The table below lists the minimum direct gap and ionisation energy of 8 sheets that contain tellurium, calculated with HSE06 in VASP. Prior to these calculations, all structures were relaxed with PBE+D3(BJ).

```
crystal                            form  minimum direct gap (eV)  ionisation energy (eV)
Bi2Te3    parallel, Te over a deeper Te                      0.9                   5.202
As2Te3                     single layer                      1.2                   5.050
Sb2Te3                         3 layers                      0.4                   4.735
Ga5InTe6                   single layer                      2.0                   5.353
ZnPTe3                         2 layers                      1.0                   5.242
InTe               parallel, Te over Te                      1.9                   5.572
InCuTe2                        5 layers                      0.9                   4.779
Sc2Te3                         3 layers                      1.8                   5.528
```

In general, the minimum direct gap is larger where the ionisation energy is higher, with some exceptions. Not every pair follows the trend, however. Bi2Te3 has a higher ionisation energy than As2Te3, with 5.202 eV compared with 5.050 eV, but its minimum direct gap of 0.9 eV is smaller than the 1.2 eV of As2Te3.